Net spin moments per atom of selected crystals that contain oxygen

The net spin moments per atom of 16 crystals that contain oxygen were determined by r2SCAN calculations in VASP and are presented below. The geometries used here were obtained from an earlier relaxation with PBE+U. The mean atomic mass is not a computed quantity but follows directly from the chemical formula.

| crystal | structure | net moment per atom (μB) | mean atomic mass (u) |
|---|---|---|---|
| MgNiSiO4 | Pnma | 0.00 | 25.0 |
| Sr2CrAlO5 | Ima2 | 0.00 | 37.1 |
| VAg2AsO6 | P-1 | 0.00 | 43.8 |
| Ba2FeWO6 | I4/mmm | 0.00 | 61.0 |
| CrGaPb2O5 | Ima2 | 0.00 | 68.5 |
| CsBa2V3O10 | P4/mmm | 0.00 | 45.0 |
| V2Ga2O7 | Fd-3m | 0.00 | 32.1 |
| Ca3CrCoO6 | R-3c | 0.09 | 29.7 |
| Sr3Ni2WO9 | P-3m1 | 0.13 | 47.2 |
| Ni3WO6 | R3 | 0.20 | 45.6 |
| La2Cr2SiO9 | C2/m | 0.29 | 39.6 |
| Li4CoO3 | Cc | 0.38 | 16.8 |
| MnRuO4 | C2/m | 0.50 | 36.7 |
| V2PbO4 | Cmmm | 0.57 | 53.3 |
| SrMn2B2O7 | R32 | 0.67 | 27.6 |
| Mn7InO12 | C2/m | 1.40 | 34.6 |

For the crystals listed, the mean atomic mass shows no evident dependence on the net spin moment per atom. Separating the 3 crystals that contain manganese from the rest gives mean net spin moment per atom values of 0.86 μB and 0.13 μB, respectively.